**Comparing ionisation energy and band gap across single layers**

The table below gives the ionisation energy and band gap for 9 single layers. All numbers come from HSEsol calculations run in VASP 6.6.1. Before these calculations, all structures were relaxed with PBE.

| crystal | ionisation energy (eV) | band gap (eV) |
|---|---|---|
| WMo2S6 | 6.32 | 2.081 |
| Sn4Te3Se | 4.58 | 1.142 |
| InCuTe2 | 5.37 | 1.527 |
| ZrSn2S6 | 7.35 | 1.799 |
| ZrS2 | 7.05 | 1.956 |
| GeBi2Te4 | 5.63 | 1.314 |
| Bi2S3 | 6.98 | 1.630 |
| ZrPtSe4 | 6.04 | 1.478 |
| BN | 6.69 | 5.769 |

BN has a band gap of 5.769 eV. This is the largest band gap in the table. Sn4Te3Se has the smallest band gap, at 1.142 eV. Most crystals with a larger band gap also show a higher ionisation energy. This does not have to hold for every pair. Comparing BN and ZrSn2S6 shows an exception. The band gap is larger for BN (5.769 eV) than for ZrSn2S6 (1.799 eV). The ionisation energy, however, is lower for BN (6.69 eV) than for ZrSn2S6 (7.35 eV).